Calculated density and transverse speed of sound of crystals that contain ruthenium

The table below lists the density and transverse speed of sound of 8 crystals that contain ruthenium, all calculated with PET-OMat-S in UPET.

| crystal | density (g/cm³) | transverse speed of sound (km/s) |
|---|---|---|
| Ru8W (I4/mmm) | 13.00 | 3.399 |
| TaRuCN (P3m1) | 11.89 | 2.009 |
| RuBiO3 (R3c) | 9.62 | 2.372 |
| Co4Ni2Ru (Cm) | 9.51 | 3.184 |
| Ni2PtRuSi2Ge2 (Pm) | 8.98 | 2.493 |
| RuSi (P2_13) | 8.09 | 3.276 |
| Ni3Ru2Si10 (Immm) | 5.19 | 2.785 |
| TiCoRu3Si10 (R3m) | 5.09 | 3.060 |

There is no clear pattern linking the density to the transverse speed of sound in this table.